Calculated outward shift of the neighbours and maximum atomic spin moment of point defects in crystals that contain nickel

This data set lists the outward shift of the neighbours and maximum atomic spin moment of 14 point defects in crystals that contain nickel. All values were calculated with PBE in the unnamed code.

```
crystal   crystal structure                                                      defect  mean outward shift of neighbours (Å)  max. spin moment of an atom (μB)
Fe7Co6Ni               P2/m                  Co vacancy (site 2 of 3), cell of 27 atoms                                 -0.09                             2.849
NiAgO2                 R-3m                         Ag-on-Ni antisite, cell of 28 atoms                                  0.22                             0.620
Ni3W2Si            P6_3/mmc                                Ni vacancy, cell of 35 atoms                                 -0.09                             0.143
NiSbO3                   R3           Sb-on-Ni antisite (site 1 of 2), cell of 40 atoms                                  0.18                             1.399
NiAu                   R-3m                         Au-on-Ni antisite, cell of 32 atoms                                  0.07                             0.423
Fe4CoNi3               Cmmm  Ni vacancy (next to 2 Co, 8 Fe and 2 Ni), cell of 31 atoms                                 -0.02                             2.703
FeNi4                  I4/m                         Fe-on-Ni antisite, cell of 30 atoms                                  0.00                             2.799
MgNi3C                Pm-3m                                Mg vacancy, cell of 34 atoms                                 -0.07                             0.090
Mn2NiO3               P-3m1                         Mn-on-Ni antisite, cell of 48 atoms                                  0.03                             4.009
MnNiP                 P-62m                         Mn-on-Ni antisite, cell of 27 atoms                                 -0.02                             2.508
MnCoNi6              P4/mmm                         Ni-on-Mn antisite, cell of 32 atoms                                 -0.02                             3.288
MnFeNi                 I4mm                         Ni-on-Mn antisite, cell of 54 atoms                                 -0.01                             2.615
Fe2Ni                I4/mmm                                Fe vacancy, cell of 26 atoms                                 -0.04                             2.758
FeCoNi                 P3m1                         Co-on-Fe antisite, cell of 27 atoms                                 -0.01                             2.555
```

The mean outward shift of the neighbours is 0.14 Å for the 3 crystals that contain oxygen and -0.03 Å for those that do not. Across these entries, outward shift of the neighbours does not follow maximum atomic spin moment in any obvious way.